# Effective electron mass and shear modulus across crystals of four elements, calculated values

Below are the effective electron mass and shear modulus for 8 crystals of four elements. All values come from PBEsol calculations that I ran in VASP.

| crystal | electron mass (mₑ) | shear modulus (GPa) |
|---|---|---|
| Zn2BeSeS2 (I-4m2) | 0.192 | 38.3 |
| LiAgB2Te4 (I-4) | 0.731 | 21.9 |
| AlGaAg2S4 (I-42m) | 0.173 | 22.0 |
| Al2GaAsP2 (P3m1) | 0.331 | 45.4 |
| MgZnCd2Te4 (Cm) | 0.096 | 14.3 |
| K2TaSbO6 (P4/mmm) | 0.230 | 125.1 |
| Cs2YAgCl6 (Fm-3m) | 0.368 | 9.9 |
| Ga3In3AsP5 (P3m1) | 0.057 | 38.6 |

I find the largest effective electron mass for LiAgB2Te4, 0.731 mₑ, and the smallest effective electron mass for Ga3In3AsP5, 0.057 mₑ. Within this table, the effective electron mass does not follow the shear modulus in either direction.

I split the table into the 3 crystals that contain silver and the remainder. The mean effective electron mass is 0.424 mₑ in the first group and 0.181 mₑ in the second. The shear modulus of LiAgB2Te4, 21.9 GPa, is close to that of AlGaAg2S4, 22.0 GPa. Their effective electron masses are not close: 0.731 mₑ for LiAgB2Te4 and 0.173 mₑ for AlGaAg2S4.